Using MACE 0.3.16 with MACE-MPA-0, the volumes per atom of 13 crystals that contain silicon were calculated, and they are listed in the following table. The mean atomic mass was not calculated with the method above. It follows from the chemical formula.

```
crystal             volume per atom (Å³)  mean atomic mass (u)
CoPdPt2Si2Ge2 (Pm)                  15.0                    95
Si3GeO8 (P4/mmm)                     8.3                    24
ZrSi2GeO8 (R3m)                     21.5                    29
MgZnSi2As4 (I-4)                    23.2                    56
VPtSi (P6_3/mmc)                    13.6                    91
TiSi6C7 (R3m)                       11.0                    21
ZnSiSe3 (R3c)                       21.3                    66
TiSiO4 (P2_1)                       20.8                    23
Si5Ge (P2/m)                        20.9                    36
Zr2TiNbSi8 (Pmm2)                   15.7                    46
ScNiPtSi2 (I4mm)                    15.2                    71
SiGe3 (Pmn2_1)                      22.6                    61
Si3Ge4Pb (P3m1)                     24.1                    73
```

Si3Ge4Pb has the largest volume per atom in the table, 24.1 Å³, and Si3GeO8 has the smallest, 8.3 Å³. Comparing the mean atomic mass with the volume per atom across the table reveals no clear pattern.